## Volume per atom, Poisson's ratio, Debye temperature and formation energy of crystals that contain titanium

Using UPET with PET-OMAD-S, the volume per atom, Poisson's ratio, Debye temperature and formation energy were calculated for 11 crystals that contain titanium, and the results are collected in the table below.

```
crystal             volume per atom (Å³)  Poisson's ratio  elastic Debye temperature (K)  formation energy (eV/atom)
TiTa (Cmmm)                        16.98           0.4419                         158.42                        0.05
TiMo7 (P2/m)                       15.30           0.3440                         392.22                       -0.07
Ti2Zn3Rh3 (Fmmm)                   13.81           0.3572                         344.40                       -0.54
HfTi2VSi8 (Pm)                     14.14           0.2238                         565.92                       -0.59
Ti2TaPd3Ge3 (Amm2)                 15.31           0.3350                         339.30                       -0.66
TiSi2 (Fddd)                       13.79           0.2044                         677.00                       -0.67
TiRu (CsCl type)                   14.10           0.2857                         471.05                       -0.75
ZrHfTi2Si3Ge (Pm)                  16.08           0.2423                         468.42                       -0.85
HfTi2C3 (I4/mmm)                   10.80           0.2250                         675.57                       -0.90
ZrTi2B6 (R-3m)                      9.03           0.1339                        1031.26                       -1.08
Hf3Ti3Mo2N4 (C2)                   13.28           0.3037                         414.46                       -1.18
```

Of the crystals in the table, ZrTi2B6 has the highest Debye temperature, at 1031.26 K, and TiTa has the lowest Debye temperature, at 158.42 K. Crystals with a higher Poisson's ratio mostly have a lower Debye temperature, although this is a tendency and not a strict rule. TiMo7 and Ti2TaPd3Ge3 go against this tendency. TiMo7 has the higher Poisson's ratio of the two (0.3440 against 0.3350), but its Debye temperature (392.22 K) is higher than that of Ti2TaPd3Ge3 (339.30 K).